Listed below are the calculated net spin moment per atom and density of states near the Fermi level of 7 sheets that contain cobalt. The calculations were done with PBE in SIESTA 5.4.2.

```
crystal   net moment per atom (μB)  DOS within 0.2 eV of the Fermi level (states/eV per atom)
CoSb2S4                      0.179                                                        0.4
CoPd5Cl2                     0.569                                                        1.2
CoSb2Te4                     0.181                                                        0.5
CoSb2Se4                     0.213                                                        0.6
FeCoO4                       0.497                                                        0.6
CoPd5I2                      0.491                                                        1.2
CoPd5Br2                     0.552                                                        1.2
```

In most cases, a higher density of states near the Fermi level goes together with a larger net spin moment per atom. The trend does not hold for CoPd5I2 and FeCoO4. Although CoPd5I2 has the higher density of states near the Fermi level of the two (1.2 states/eV per atom against 0.6 states/eV per atom), its net spin moment per atom is smaller than that of FeCoO4 (0.491 μB against 0.497 μB). At the two ends of the range in net spin moment per atom are CoPd5Cl2, with 0.569 μB, and CoSb2S4, with 0.179 μB.